# Calculated mean nearest-neighbour distance, formation energy, density and elastic constant C44 of crystals that contain antimony

Calculations with PET-OMat-S, carried out in UPET 0.3.1, yielded the mean nearest-neighbour distance, formation energy, density and elastic constant C44 of the 9 crystals that contain antimony shown in the table.

| crystal | structure | mean nearest-neighbour distance (Å) | formation energy (eV/atom) | density (g/cm³) | C44 (GPa) |
|---|---|---|---|---|---|
| SrHfBiSb5 | P4/mmm | 3.256 | -0.1762 | 8.05 | 9 |
| BaTi2Sb2S | P4/mmm | 2.710 | -0.9332 | 5.68 | 21 |
| Cr2Pt2SnSb | R3m | 2.680 | -0.1504 | 10.20 | 25 |
| Co3Pd3Sb2 | P4mm | 2.646 | -0.1159 | 10.38 | 54 |
| Ga7Sb6P | R3m | 2.620 | -0.1470 | 5.17 | 26 |
| AlIn2SbP2 | I4mm | 2.616 | -0.0003 | 5.15 | 21 |
| Ga7SbAs6 | I-4m2 | 2.513 | -0.2920 | 5.09 | 46 |
| B3BiSbAs | P3m1 | 2.195 | 0.4946 | 6.81 | 68 |
| Al3SbPN | P3m1 | 2.194 | -0.3051 | 3.53 | 30 |

The highest density in the table is found for Co3Pd3Sb2 (10.38 g/cm³), the lowest for Al3SbPN (3.53 g/cm³). Crystals with a larger mean nearest-neighbour distance tend to have a higher density as well. An exception is formed by SrHfBiSb5 and Co3Pd3Sb2: SrHfBiSb5 has the larger mean nearest-neighbour distance (3.256 Å against 2.646 Å), yet its density is lower (8.05 g/cm³ against 10.38 g/cm³). A further exception is formed by Ga7Sb6P and B3BiSbAs: Ga7Sb6P has the larger mean nearest-neighbour distance of the two (2.620 Å against 2.195 Å), yet its density is lower than that of B3BiSbAs (5.17 g/cm³ against 6.81 g/cm³). Co3Pd3Sb2 and AlIn2SbP2 have nearly the same mean nearest-neighbour distance (2.646 Å and 2.616 Å), but clearly different values of density (10.38 g/cm³ and 5.15 g/cm³).